Computed density and Poisson's ratio across crystals that contain sulfur

Here you will find 17 crystals that contain sulfur together with their density and Poisson's ratio. Every value comes from a MACE-MPA-0 calculation run in MACE.

```
crystal            density (g/cm³)  Poisson's ratio
Hg7Se5S2 (R3m)                 7.4            0.354
Hg8Te3Se2S3 (Pm)               7.3            0.348
Sn4Pb2Se5S (Cm)                6.5            0.308
Sn3Se2S (P-3m1)                5.6            0.326
Zr3HfS8 (R-3m)                 5.3            0.217
Cd3TeSeS (Imm2)                5.2            0.348
Sn4Te2SeS5 (Cm)                4.9            0.254
Zn3TeSeS (Imm2)                4.9            0.312
LiNdSO (P4/nmm)                4.9            0.263
Zn5TeSe2S2 (Imm2)              4.8            0.310
GaInTeS (Pm)                   4.6            0.308
Ca4ZrHf3S12 (Pm)               4.5            0.289
MgZn2HgS4 (P3m1)               4.4            0.336
LaNbS4 (C2/c)                  4.2            0.333
SiGeCSO (Cc)                   3.1            0.217
MgZnS2 (P-4m2)                 2.9            0.331
Na5InSe2S2 (P2_1)              2.9            0.316
```

If you split the table, the 3 crystals that contain mercury come to a mean Poisson's ratio of 0.346, compared with 0.295 for the rest. For these crystals, density and Poisson's ratio vary largely independently of each other.